Listed below are the band gap, maximum zone-centre phonon frequency without LO shift and degree of spin polarisation near the Fermi level of 6 crystals that contain oxygen, as calculated in the unnamed code with PBEsol. It should be kept in mind that the mean atomic mass follows from the formula and is therefore not an outcome of the calculations.

```json
[
  {"crystal": "La2CoCuO6", "structure": "R-3", "band gap (eV)": 0.0, "max. phonon at Γ, no LO shift (cm⁻¹)": 604.48, "degree of spin polarisation (%)": 93.3, "mean atomic mass (u)": 49.63},
  {"crystal": "ScTiO3", "structure": "R-3c", "band gap (eV)": 0.0, "max. phonon at Γ, no LO shift (cm⁻¹)": 603.54, "degree of spin polarisation (%)": 73.6, "mean atomic mass (u)": 28.16},
  {"crystal": "MgZnCuO3", "structure": "P3m1", "band gap (eV)": 0.0, "max. phonon at Γ, no LO shift (cm⁻¹)": 561.97, "degree of spin polarisation (%)": 35.6, "mean atomic mass (u)": 33.54},
  {"crystal": "Cr2GaAuO4", "structure": "C2/m", "band gap (eV)": 0.0, "max. phonon at Γ, no LO shift (cm⁻¹)": 570.34, "degree of spin polarisation (%)": 15.6, "mean atomic mass (u)": 54.34},
  {"crystal": "SrReTeO6", "structure": "P312", "band gap (eV)": 0.0, "max. phonon at Γ, no LO shift (cm⁻¹)": 702.86, "degree of spin polarisation (%)": 95.3, "mean atomic mass (u)": 55.27},
  {"crystal": "VO2", "structure": "P4_2/mnm", "band gap (eV)": 0.0, "max. phonon at Γ, no LO shift (cm⁻¹)": 696.26, "degree of spin polarisation (%)": 82.2, "mean atomic mass (u)": 27.65}
]
```

The maximum zone-centre phonon frequency without LO shift and the degree of spin polarisation near the Fermi level tend to increase together: crystals with a higher maximum zone-centre phonon frequency without LO shift mostly show a higher degree of spin polarisation near the Fermi level. Compared with MgZnCuO3, Cr2GaAuO4 has the higher maximum zone-centre phonon frequency without LO shift (570.34 cm⁻¹ against 561.97 cm⁻¹) and nevertheless the lower degree of spin polarisation near the Fermi level (15.6 % against 35.6 %), contrary to the tendency.

It is generally the case that PBEsol yields band gaps smaller than those obtained by measurement.